**Table of elastic constant C13, shear modulus and density for crystals of space group P-4m2**

Each row holds one of 13 crystals of space group P-4m2. The columns give elastic constant C13, shear modulus and density. The values come from calculations with PBEsol in GPAW 26.7.0.

```
crystal     C13 (GPa)  shear modulus (GPa)  density (g/cm³)
Al2SbP          50.94                 35.8              3.5
Si7Ge8Sn        51.89                 52.1              4.2
LiInSe2         28.03                 13.5              4.5
CdZnS2          60.88                 24.4              4.6
Mg2ZnCdTe4      34.88                 14.3              4.8
AlInAs2         49.90                 32.4              4.8
Ga3InAs4        47.53                 36.0              5.3
In3CuP2Te2      47.39                 25.4              5.5
B2SbAs          67.14                103.3              5.8
InBSb2          48.34                 27.6              6.1
SiGe2Pb         41.31                 30.1              6.1
HfSiC2         133.55                 37.4              7.4
Hg2SeS          50.22                 14.3              7.8
```

Sorting the table by the density does not bring the elastic constants C13 into any clear order.